Here you find 6 crystals of space group Cmmm that contain germanium, each with its lattice parameter a, formation energy and density. These numbers come from r2SCAN+D3(BJ) calculations run in the unnamed plane-wave code.

```
crystal       a (Å)  formation energy (eV/atom)  density (g/cm³)
HfGeO4        6.484                     -2.7484            8.011
ZrGeO4        6.508                     -2.6954            5.711
TiGeO4        6.366                     -2.5959            5.204
SiGeO4        6.028                     -2.3828            5.384
Pd2Ru3Si3Ge2  4.218                     -0.3187            9.308
WSiGe         4.603                     -0.1207           11.223
```

On the whole, a higher formation energy tends to come with a smaller lattice parameter a. ZrGeO4 and HfGeO4 go against this tendency. With a formation energy of -2.6954 eV/atom, ZrGeO4 is above HfGeO4 (-2.7484 eV/atom), while the lattice parameter a of ZrGeO4, 6.508 Å, is larger than that of HfGeO4, 6.484 Å. The lattice parameter a is largest for ZrGeO4 (6.508 Å) and smallest for Pd2Ru3Si3Ge2 (4.218 Å).